We calculated the ionisation energy, band gap and electron affinity of 9 films that contain indium with rev-vdW-DF2, using CP2K 2026.2. The results are listed below. Structure relaxation was done separately, with PBEsol, before these runs.

```
crystal	crystal structure	film	ionisation energy (eV)	band gap (eV)	electron affinity (eV)
Sc4InN5(001)	I4/m	4.5 Å	4.1	1.503	2.615
Ba3In2O6(101)	I4/mmm	4.1 Å	4.6	1.192	3.432
ScInN2(010)	Cm	8.9 Å	4.7	1.221	3.499
Sc2InN3(10-10)	P-3m1	5.6 Å	4.1	0.362	3.782
Sc3In2N5(100)	C2/m	18.6 Å	4.1	0.183	3.892
In5As4P(100)	I-4	19.1 Å	4.5	0.553	3.969
AlGaIn3P5(010)	Imm2	8.1 Å	5.5	1.156	4.314
TaInSe2S2(001)	P2_1/c	6.3 Å	5.8	0.839	4.979
In2O3(110)	C2/m	9.5 Å	6.3	0.918	5.374
```

The electron affinity and the ionisation energy tend to rise together: a larger electron affinity usually comes with a higher ionisation energy. The tendency does not hold for Sc3In2N5(100) and Ba3In2O6(101). Although Sc3In2N5(100) has a larger electron affinity (3.892 eV against 3.432 eV), its ionisation energy of 4.1 eV is lower than the 4.6 eV of Ba3In2O6(101). The mean ionisation energy is 4.2 eV among the 4 crystals that contain scandium and 5.3 eV among the rest.